Calculations with HSEsol in VASP yield the band gaps of the 15 crystals of space group P-3m1 that contain nitrogen in the table. Structural relaxation had been carried out separately, with PBE. No calculation is needed for the mean atomic mass, which follows from the formula.

```
crystal	mean atomic mass (u)	band gap (eV)
Al2GaN3	28	3.4
AlGa2N3	35	2.7
YGa2N3	45	2.2
Sc2GaN3	34	1.9
ScInN2	47	1.7
YIn2N3	60	1.7
YAl2N3	31	1.6
Y2InN3	56	1.6
Sc2AlN3	26	1.4
Ga2InN3	49	1.3
ScAlN2	25	1.3
Sc2BN3	24	1.1
YSc2N3	37	0.9
TiNb2N3	46	0.0
InBi2N3	96	0.0
```

The series Sc2BN3 1.1 eV, Sc2AlN3 1.4 eV, Sc2GaN3 1.9 eV changes one element down a group, and the band gap increases at each step. The values of band gap and mean atomic mass in the table appear unrelated. Averaged over the 5 crystals that contain gallium, the band gap is 2.3 eV, against 1.1 eV for the rest.